Here are calculated density, Debye temperature and Young's modulus for 18 crystals that contain aluminium. The calculations were done with PBEsol in Quantum ESPRESSO 7.5. Mean atomic masses are not from the calculations but from the formulas.

| crystal | structure | density (g/cm³) | mean atomic mass (u) | elastic Debye temperature (K) | Young's modulus (GPa) |
|---|---|---|---|---|---|
| Al2GaP2N | Imm2 | 3.309 | 33.27 | 531.97 | 142.32 |
| Al2Ru | Fddd | 6.271 | 51.68 | 579.19 | 274.69 |
| Al2Ga3InN6 | P-4m2 | 5.475 | 38.50 | 609.36 | 243.21 |
| AlCuGe | half-Heusler | 5.503 | 54.39 | 182.05 | 29.64 |
| BaSrAl8 | Cmmm | 3.282 | 44.08 | 345.16 | 72.30 |
| Al2InBN4 | P-42m | 4.791 | 29.45 | 755.74 | 297.00 |
| AlHgSbSe | R3m | 6.170 | 107.08 | 203.73 | 56.99 |
| TaAlPt | half-Heusler | 12.332 | 134.34 | 331.37 | 220.01 |
| AlB2P3 | I-4m2 | 2.761 | 23.59 | 786.17 | 224.31 |
| Al2NiOs | P4/mmm | 9.945 | 75.72 | 494.96 | 304.41 |
| GaAlSb2 | P3m1 | 4.913 | 85.06 | 263.96 | 73.67 |
| AlIn3As4 | P-43m | 5.213 | 83.89 | 263.02 | 75.41 |
| Al2CO | P-4m2 | 3.066 | 20.49 | 813.13 | 231.08 |
| Li2AlPd | F-43m | 4.450 | 36.82 | 381.93 | 87.76 |
| AlIn2Sb3 | P3m1 | 5.280 | 103.65 | 217.26 | 59.39 |
| Al3InO6 | R3 | 5.117 | 29.18 | 746.36 | 295.30 |
| CdAl2O4 | spinel | 5.173 | 32.91 | 554.60 | 183.41 |
| Al2O3 | Cmc2_1 | 2.543 | 20.39 | 576.70 | 110.80 |

I see a general tendency for a higher Debye temperature to go with a higher Young's modulus. AlB2P3 does not fit the trend. Compared with Al2NiOs, its Debye temperature is higher (786.17 K against 494.96 K), while its Young's modulus is lower (224.31 GPa against 304.41 GPa). The highest Young's modulus in the table belongs to Al2NiOs (304.41 GPa), the lowest to AlCuGe (29.64 GPa). Mean Young's modulus: 63.35 GPa for the 3 crystals that contain antimony, 186.11 GPa for all others.

Not every crystal here is known to be makeable. Calculations like these don't answer that question, and some of the crystals exist only on paper.